Here are 9 point defects in crystals that contain sodium with their maximum gap near the Fermi level and distance to the site's neighbours. The values come from PBEsol calculations run in VASP.

| crystal | crystal structure | defect | max. gap near the Fermi level (eV) | mean distance to neighbours (Å) |
|---|---|---|---|---|
| Na2LiSbO4 | P-6m2 | Zn-doped, −1% biaxial strain in the (0001) plane, cell of 32 atoms | 0.237 | 1.970 |
| NaZnAs | P4/nmm | 12.5% Te, +2.25% biaxial strain in the (001) plane | 0.439 | 2.833 |
| Na2PdC2 | P-3m1 | Mg-doped, −1.2% biaxial strain in the (0001) plane, cell of 30 atoms | 0.603 | 2.360 |
| Na3AuS2 | R-3c | Mn-doped, cell of 24 atoms | 0.794 | 2.195 |
| Na3CuO2 | Ibam | Ca-doped, cell of 24 atoms | 1.033 | 2.293 |
| NaLiNb2O6 | R3 | 16.7% N | 1.255 | 2.189 |
| KNa2BN2 | I4/mmm | Cu-doped, cell of 30 atoms | 1.778 | 2.193 |
| NaNbO3 | R3c | 25% Zn | 2.449 | 2.395 |
| NaCaSiHO4 | P2_1 | Mg-doped, cell of 32 atoms | 4.072 | 2.301 |

The largest distance to the site's neighbours belongs to NaZnAs with 12.5% Te (2.833 Å), the smallest to Zn-doped Na2LiSbO4 (1.970 Å). Sorting by distance to the site's neighbours tells little about maximum gap near the Fermi level. The two look unrelated in this set. A similar distance to the site's neighbours doesn't mean a similar maximum gap near the Fermi level. Ca-doped Na3CuO2 has 2.293 Å and Mg-doped NaCaSiHO4 has 2.301 Å, but their maximum gap near the Fermi level comes out at 1.033 eV and 4.072 eV.